**Calculated maximum atomic spin moment and band gap of crystals that contain oxygen**

For 10 crystals that contain oxygen, the maximum atomic spin moment and band gap were calculated with SCAN in GPAW, and the results are collected in the table. The geometries come from an earlier relaxation with PBE. The mean atomic mass requires no calculation beyond the formula, so it is not a computed result.

| crystal | max. spin moment of an atom (μB) | mean atomic mass (u) | band gap (eV) |
|---|---|---|---|
| BiFeO3 (R3c) | 3.96 | 62.56 | 1.93 |
| AlFeBi2O6 (R3) | 4.07 | 59.68 | 1.81 |
| HfVO4 (Cmmm) | 1.00 | 48.90 | 0.47 |
| MoSO (half-Heusler) | 1.78 | 48.00 | 0.90 |
| CrRuO3 (R3c) | 2.47 | 40.21 | 0.55 |
| YFeO3 (R3c) | 3.96 | 38.55 | 2.13 |
| HfV3O8 (P-4m2) | 1.11 | 38.28 | 0.00 |
| CrFeO3 (R3c) | 3.95 | 31.17 | 1.41 |
| NaMnO2 (C2/m) | 3.58 | 27.48 | 2.36 |
| LiMnO2 (P-1) | 3.56 | 23.47 | 2.07 |

Of the crystals in the table, AlFeBi2O6 has the largest maximum atomic spin moment at 4.07 μB, and HfVO4 has the smallest, at 1.00 μB. Crystals with a larger maximum atomic spin moment tend to have a larger band gap as well. AlFeBi2O6 and NaMnO2 go against this tendency. The maximum atomic spin moment of AlFeBi2O6 is larger (4.07 μB against 3.58 μB), while its band gap is smaller: 1.81 eV against 2.36 eV. A mean maximum atomic spin moment of 3.99 μB is found for the 4 crystals that contain iron, against 2.25 μB for all other entries.